### Table of crystals of space group P2_1/c that contain oxygen with volume per atom, formation energy and maximum atomic spin moment

We calculated the volume per atom, formation energy and maximum atomic spin moment of 12 crystals of space group P2_1/c that contain oxygen. The method was PBE+U. The calculations ran in VASP.

```
crystal	volume per atom (Å³)	formation energy (eV/atom)	max. spin moment of an atom (μB)
VAg2O3	14.3	-1.339	1.06
NiAg3B2O6	11.9	-1.475	1.83
Co3Sn2O8	12.5	-1.554	2.91
Cs6V2O7	25.0	-2.070	0.95
Rb6V2O7	21.8	-2.078	0.94
K6V2O7	19.5	-2.121	0.94
VSbO3F	14.1	-2.342	1.07
Ba2VO4	18.0	-2.970	0.95
Lu2CrFeO6	11.0	-3.081	4.27
Y2MnCrO6	11.5	-3.126	3.87
Y2MgVO6	11.5	-3.407	0.99
Sr2GdTaO6	14.7	-3.563	6.84
```

The volume per atom and the maximum atomic spin moment tend to move in opposite directions. There may be exceptions. An exception is Sr2GdTaO6. Its volume per atom of 14.7 Å³ is larger than the 11.5 Å³ of Y2MgVO6. Its maximum atomic spin moment of 6.84 μB is larger than the 0.99 μB of Y2MgVO6. Averaged over the 7 crystals that contain vanadium, the maximum atomic spin moment is 0.99 μB. Averaged over the others, it is 3.94 μB.